### Calculated density, mean nearest-neighbour distance and formation energy of crystals of space group R-3m

For 15 crystals of space group R-3m, the density, mean nearest-neighbour distance and formation energy given here were calculated with LDA, using VASP.

| crystal | density (g/cm³) | mean nearest-neighbour distance (Å) | formation energy (eV/atom) |
|---|---|---|---|
| Pb2HN | 10.9 | 2.52 | 0.372 |
| Ga2AsP | 5.9 | 2.55 | -0.062 |
| In2CuIrSn2 | 9.6 | 2.70 | -0.130 |
| TaNb3Co12 | 10.8 | 2.51 | -0.294 |
| CoRuSi4 | 5.6 | 2.29 | -0.461 |
| LaIr3 | 16.6 | 2.73 | -0.499 |
| Zn2SeS | 6.0 | 2.53 | -0.502 |
| NaTlSe2 | 6.6 | 2.85 | -0.519 |
| CoNiSi4 | 5.1 | 2.28 | -0.578 |
| Hf2Al3Rh | 9.3 | 2.68 | -0.678 |
| SrLi4P2 | 2.5 | 2.56 | -0.902 |
| Ca2HN | 2.6 | 2.42 | -1.075 |
| Y2ScGaN4 | 6.0 | 2.26 | -1.642 |
| Li2ICl | 3.7 | 2.66 | -1.714 |
| Na2ICl | 3.4 | 2.88 | -1.719 |

In general, a higher formation energy goes together with a higher density in this set, although the relation is not strict. One departure from this pattern concerns CoRuSi4 and Hf2Al3Rh. The formation energy of CoRuSi4 is higher (-0.461 eV/atom against -0.678 eV/atom), while its density is lower (5.6 g/cm³ against 9.3 g/cm³).

LaIr3 and Zn2SeS have nearly the same formation energy, -0.499 eV/atom and -0.502 eV/atom, yet differ clearly in density, with 16.6 g/cm³ against 6.0 g/cm³. The density ranges from 2.5 g/cm³ for SrLi4P2 to 16.6 g/cm³ for LaIr3.

The volumes obtained with LDA typically fall short of measured ones by a small amount. The densities are correspondingly slightly too high.